This table summarizes Poisson's ratio, bulk modulus and Debye temperature of 10 crystals that contain oxygen, as computed at the r2SCAN+D3(BJ) level with VASP.

```
crystal,structure,Poisson's ratio,bulk modulus (GPa),elastic Debye temperature (K)
P2O3,Fd-3m,0.2477,9,206.6
As2O3,Fd-3m,0.1827,14,219.1
SrO,rock salt,0.2354,96,449.2
CaO,rock salt,0.2151,121,687.7
Cu2O,Pn-3m,0.4871,130,107.5
BaSnO3,cubic perovskite,0.2384,168,526.3
BaCaSn2O6,Fm-3m,0.2511,173,562.6
SrSnO3,cubic perovskite,0.2483,174,568.0
MgO,rock salt,0.1787,176,983.4
CaSnO3,cubic perovskite,0.2721,178,599.3
```

The highest Debye temperature in the table belongs to MgO (983.4 K), the lowest to Cu2O (107.5 K). A higher Debye temperature mostly goes with a higher bulk modulus, though not in every case. An exception is CaO, whose Debye temperature of 687.7 K exceeds that of BaCaSn2O6 (562.6 K), yet whose bulk modulus (121 GPa) is lower than that of BaCaSn2O6 (173 GPa). The trend is also broken by As2O3, whose Debye temperature (219.1 K) is higher than that of Cu2O (107.5 K) but whose bulk modulus (14 GPa) is lower than the 130 GPa found for Cu2O.